**Calculated density, formation energy and mean nearest-neighbour distance for crystals that contain phosphorus**

We calculate the density, formation energy and mean nearest-neighbour distance of 18 crystals that contain phosphorus with PBEsol, running VASP 6.6.1, and collect the results in this table.

```
crystal      structure  density (g/cm³)  formation energy (eV/atom)  mean nearest-neighbour distance (Å)
CsKCa2P2          Pmmm             2.50                     -0.5614                                 3.06
MgSnP2           I-42d             3.43                     -0.2929                                 2.52
Al2Ga3InP6          C2             3.71                     -0.4160                                 2.37
MgSnAsP            R3m             3.94                     -0.1739                                 2.54
In2B5P7            R3m             4.07                     -0.1248                                 2.04
Fe2PO5        I4_1/amd             4.18                     -1.7289                                 1.73
YCu2PS2         I4/mmm             4.33                     -0.5431                                 2.44
NbPF              Cmmm             4.97                     -1.1630                                 2.27
B4Sb2PN            R3m             5.12                      0.4282                                 1.93
GaIn5As3P3          Cm             5.15                     -0.2147                                 2.52
AlGaIn4As5P         Cm             5.15                     -0.2446                                 2.52
In7SbAs2P4          Cm             5.19                     -0.1664                                 2.58
In5P3N2           Imm2             5.54                     -0.0326                                 2.31
In4BiSbP2           Pm             5.80                     -0.0400                                 2.66
In4BiSb2P         Pmm2             5.95                     -0.0335                                 2.75
LaFePS          P4/nmm             6.04                     -1.1840                                 2.52
NbCuP2            R-3m             6.19                     -0.2182                                 2.49
Ta6P5C            P2/m            11.46                     -0.5372                                 2.37
```

Ta6P5C has the highest density in the table, at 11.46 g/cm³, and CsKCa2P2 has the lowest, at 2.50 g/cm³. Across these crystals, the density and the formation energy do not relate in any obvious pattern.